### Results for zinc-doped crystals: change in volume per atom, density of states near the Fermi level and distance to the site's neighbours

The table lists change in volume per atom, density of states near the Fermi level and distance to the site's neighbours for 14 zinc-doped crystals, calculated with r2SCAN in the unnamed code.

| crystal | crystal structure | defect | change in volume (%) | DOS within 0.4 eV of the Fermi level (states/eV per atom) | mean distance to neighbours (Å) |
|---|---|---|---|---|---|
| GaB2Sb2As | P3m1 | Zn-doped, cell of 24 atoms | 2.87 | 0.1 | 2.4606 |
| Al4CoAg | R-3m | Zn-doped, cell of 24 atoms | 1.84 | 0.4 | 2.5829 |
| NiSi | Pmmn | Zn-doped, cell of 32 atoms | 1.59 | 0.3 | 2.5301 |
| Co2PdPtSi4 | Pm | Zn-doped, cell of 32 atoms | 1.39 | 0.3 | 2.5799 |
| WSi2 | I4/mmm | Zn-doped, cell of 27 atoms | 1.04 | 0.2 | 2.6566 |
| NiIr2RuSi8 | Cmmm | Zn-doped, cell of 24 atoms | 0.76 | 0.3 | 2.5114 |
| Ni3Cu3Sn2 | Pmm2 | Zn-doped, cell of 32 atoms | 0.69 | 0.5 | 2.6855 |
| CuPt7 | Fm-3m | Zn-doped, cell of 32 atoms | 0.26 | 1.1 | 2.7671 |
| FeIr4 | I4/m | Zn-doped, cell of 30 atoms | 0.25 | 0.8 | 2.7163 |
| AlGa8Ni6 | R-3 | Zn-doped, cell of 30 atoms | -0.07 | 0.3 | 2.4372 |
| Pt2Ge | P31m | Zn-doped, cell of 54 atoms | -0.42 | 0.3 | 2.6046 |
| TiAu2 | I4/mmm | Zn-doped, cell of 27 atoms | -0.43 | 0.5 | 2.8047 |
| BaIn9Ir2 | P6/mmm | Zn-doped, cell of 24 atoms | -1.24 | 0.2 | 3.0368 |
| InTe | rock salt | Zn-doped, cell of 32 atoms | -1.33 | 0.4 | 2.9857 |

Of all the entries, Zn-doped GaB2Sb2As reaches the largest change in volume per atom and Zn-doped InTe the smallest, with 2.87 % and -1.33 % respectively. As a rule, though not without exceptions, the distance to the site's neighbours is smaller for crystals whose change in volume per atom is larger. A departure from this pattern is seen for Zn-doped Al4CoAg and Zn-doped AlGa8Ni6. Their changes in volume per atom are 1.84 % and -0.07 %, so Zn-doped Al4CoAg has the larger change in volume per atom, but the distances to the site's neighbours are 2.5829 Å and 2.4372 Å, so the distance to the site's neighbours of Zn-doped Al4CoAg is larger. Likewise, Zn-doped CuPt7 has the larger change in volume per atom when set against Zn-doped Pt2Ge, at 0.26 % versus -0.42 %, while its distance to the site's neighbours, at 2.7671 Å, is larger than the 2.6046 Å of Zn-doped Pt2Ge.